The values in the following table are distance to the site's neighbours and substitution energy for 9 point defects in crystals that contain antimony, all computed with PBEsol in GPAW 26.7.0.

| crystal | crystal structure | defect | mean distance to neighbours (Å) | substitution energy (eV) |
|---|---|---|---|---|
| AlB2Sb2As | P3m1 | Ge-doped, cell of 24 atoms | 2.0507 | 1.1 |
| Cu3SbS4 | I-42m | Sn-doped, cell of 32 atoms | 2.4362 | −1.0 |
| Ga3SbAs2 | P3m1 | Sn-doped, cell of 24 atoms | 2.5884 | 0.5 |
| InBi2SbTe6 | – | P-doped, sheet, cell of 20 atoms | 2.6195 | 1.3 |
| In3Sb2As | P3m1 | Mg-doped, cell of 24 atoms | 2.7118 | 0.0 |
| GeBiSbSe4 | – | Sn-doped, sheet, cell of 28 atoms | 2.9108 | −0.4 |
| Li3Sb | P6_3/mmc | Cd-doped, cell of 24 atoms | 2.9488 | 1.2 |
| Bi3SbTe6 | – | Sn-doped, sheet, cell of 20 atoms | 3.0621 | 0.3 |
| SnSb2Te4 | – | Tl-doped, sheet, cell of 28 atoms | 3.1662 | 0.5 |

Sorting by substitution energy does not bring the distances to the site's neighbours into any recognisable order. The substitution energy is highest for P-doped InBi2SbTe6, with 1.3 eV, and lowest for Sn-doped Cu3SbS4, with −1.0 eV. All defects are taken as neutral. Their energies refer to atoms exchanged with the pure elements.